**Elastic constant C33 and elastic constant C11 calculated for crystals of space group P3m1**

The table gives the elastic constant C33 and elastic constant C11 calculated for 9 crystals of space group P3m1. The calculations were performed with the unnamed plane-wave code at the PBE+D3(BJ) level.

```
crystal      C33 (GPa)  C11 (GPa)
TaWSeS3             71     212.14
W2Mo2TeSe6S         67     192.36
MoSeS               64     207.19
TiTeSe              55      95.95
Sb2TeSe             54      91.93
ZrTeSe              51      82.56
HfTeSe              48      87.91
TiAsCl              46     104.27
Ga3InTe2Se2         33      70.45
```

Crystals with a higher elastic constant C33 tend to have a higher elastic constant C11 as well. An exception is found for Sb2TeSe and TiAsCl. The elastic constant C33 of Sb2TeSe is higher (54 GPa against 46 GPa), yet its elastic constant C11 is lower (91.93 GPa against 104.27 GPa).